**Computed values for crystals of two elements: density, formation energy and mean nearest-neighbour distance**

The following table gives calculated values for 14 crystals of two elements: the density, formation energy and mean nearest-neighbour distance, obtained with PET-OMAD-S in UPET 0.3.1. Unlike the other columns, the mean atomic mass comes from the formula alone and was not calculated.

<table>
<tr><th>crystal</th><th>structure</th><th>density (g/cm³)</th><th>mean atomic mass (u)</th><th>formation energy (eV/atom)</th><th>mean nearest-neighbour distance (Å)</th></tr>
<tr><td>Ca3Pb</td><td>Cu3Au type</td><td>4.4</td><td>82</td><td>-0.4170</td><td>3.5323</td></tr>
<tr><td>YSc2</td><td>R-3m</td><td>3.8</td><td>60</td><td>0.0400</td><td>3.2179</td></tr>
<tr><td>CsI3</td><td>Pnma</td><td>4.6</td><td>128</td><td>-1.0118</td><td>3.1244</td></tr>
<tr><td>LuTe</td><td>NiAs type</td><td>9.5</td><td>151</td><td>-1.1183</td><td>3.0119</td></tr>
<tr><td>TiAl</td><td>CsCl type</td><td>4.0</td><td>37</td><td>-0.3051</td><td>2.7290</td></tr>
<tr><td>Mg2Pt</td><td>I4/mcm</td><td>7.2</td><td>81</td><td>-0.6607</td><td>2.7053</td></tr>
<tr><td>VW</td><td>Cmmm</td><td>13.5</td><td>117</td><td>-0.0718</td><td>2.6225</td></tr>
<tr><td>CuW3</td><td>P2/m</td><td>17.3</td><td>154</td><td>0.2858</td><td>2.6029</td></tr>
<tr><td>NaS</td><td>P-62m</td><td>2.1</td><td>28</td><td>-0.8397</td><td>2.5065</td></tr>
<tr><td>Ga3Cu2</td><td>P-3m1</td><td>7.5</td><td>67</td><td>-0.0598</td><td>2.4689</td></tr>
<tr><td>Mo3B2</td><td>P4/mbm</td><td>9.2</td><td>62</td><td>-0.4253</td><td>2.1870</td></tr>
<tr><td>Ti2N</td><td>rutile</td><td>5.1</td><td>37</td><td>-1.4948</td><td>2.0574</td></tr>
<tr><td>Si2C</td><td>Fd-3m</td><td>3.4</td><td>23</td><td>0.5459</td><td>2.0314</td></tr>
<tr><td>V2C</td><td>Pbcn</td><td>5.9</td><td>38</td><td>-0.5486</td><td>1.9897</td></tr>
</table>

The highest formation energy belongs to Si2C, at 0.5459 eV/atom. The lowest formation energy belongs to Ti2N, at -1.4948 eV/atom. In this table, the mean atomic mass and the formation energy show no clear relation to each other.